For 19 point defects in crystals that contain indium, the maximum gap near the Fermi level, change in volume per atom and distance to the site's neighbours listed here were calculated with LDA, using VASP 6.6.1.

| crystal | crystal structure | defect | max. gap near the Fermi level (eV) | change in volume (%) | mean distance to neighbours (Å) |
|---|---|---|---|---|---|
| ScGaIn4N6 | P3m1 | Sn-doped, cell of 36 atoms | 0.23 | 0.21 | 2.07 |
| Sc4InN5 | R-3m | 8.33% Ca | 0.48 | 1.58 | 2.34 |
| Sc2Al2InN5 | R3m | Co-doped, cell of 40 atoms | 0.86 | -0.71 | 2.07 |
| AlInO3 | R32 | 12.5% Sn | 2.36 | 0.88 | 2.12 |
| ScInCu2O4 | P-3m1 | Sn-doped, cell of 32 atoms | 0.67 | 2.00 | 2.15 |
| InAlN2 | P3m1 | Si-doped, cell of 36 atoms | 0.94 | -0.05 | 1.81 |
| GaInN2 | P3m1 | Si-doped, cell of 36 atoms | 0.73 | -2.53 | 1.78 |
| AlIn3As3P | R3m | 8.33% Mg | 0.36 | -0.48 | 2.52 |
| ZnAlInS4 | I-4 | Ge-doped, cell of 35 atoms | 1.49 | -0.62 | 2.40 |
| Ga3InO6 | R3 | Si-doped, cell of 40 atoms | 2.25 | 0.04 | 1.84 |
| Ga2InN3 | P3m1 | O-doped, cell of 24 atoms | 0.49 | 0.53 | 2.09 |
| In2S3 | R-3c | 12.5% Cd | 0.63 | 0.11 | 2.64 |
| ScIn3O6 | R3 | Pb-doped, cell of 40 atoms | 1.40 | 1.28 | 2.31 |
| AlInCu2O4 | P2/m | 6.25% As | 0.39 | 2.80 | 2.49 |
| Sc3AlIn2N6 | C2/m | 8.33% C | 1.17 | 0.92 | 2.22 |
| GaIn2P3 | P3m1 | Hg-doped, cell of 24 atoms | 0.37 | -0.44 | 2.48 |
| GaIn3N4 | Pm | Al-doped, cell of 32 atoms | 0.23 | -0.42 | 1.93 |
| Ga5InN6 | P3m1 | 5.56% C | 1.13 | 0.50 | 1.95 |
| InP | zinc blende | Si-doped, cell of 32 atoms | 0.61 | -1.32 | 2.29 |

Despite almost equal distances to the site's neighbours, 2.12 Å for AlInO3 with 12.5% Sn and 2.15 Å for Sn-doped ScInCu2O4, the two differ clearly in maximum gap near the Fermi level: 2.36 eV against 0.67 eV. Here the distance to the site's neighbours and the maximum gap near the Fermi level appear to vary independently of each other.